Each row of the table is one of 6 crystals that contain tellurium, and the columns give its band gap and effective hole mass. The numbers were calculated in Quantum ESPRESSO 7.5 with PBE.

```
crystal,band gap (eV),hole mass (mₑ)
RbLiCu2Te2 (P-3m1),0.7,0.2
ZnCdTe2 (P3m1),0.6,0.2
Cd6TeSe2S3 (P31m),0.5,0.2
Li2CuTeS3I (Cm),1.1,0.8
Mg3TeS2 (P3m1),1.3,0.5
Mg2BeCd2Te5 (R3m),1.3,0.3
```

As a rule, the effective hole mass is larger where the band gap is larger. This is a tendency, not a strict law. Mg2BeCd2Te5 and Li2CuTeS3I are an example where the tendency fails: the band gap of Mg2BeCd2Te5 is larger (1.3 eV against 1.1 eV), and still its effective hole mass, 0.3 mₑ, is smaller than the 0.8 mₑ found for Li2CuTeS3I. Averaging the effective hole mass over the 3 crystals that contain cadmium gives 0.2 mₑ. The same average over the other crystals gives 0.5 mₑ.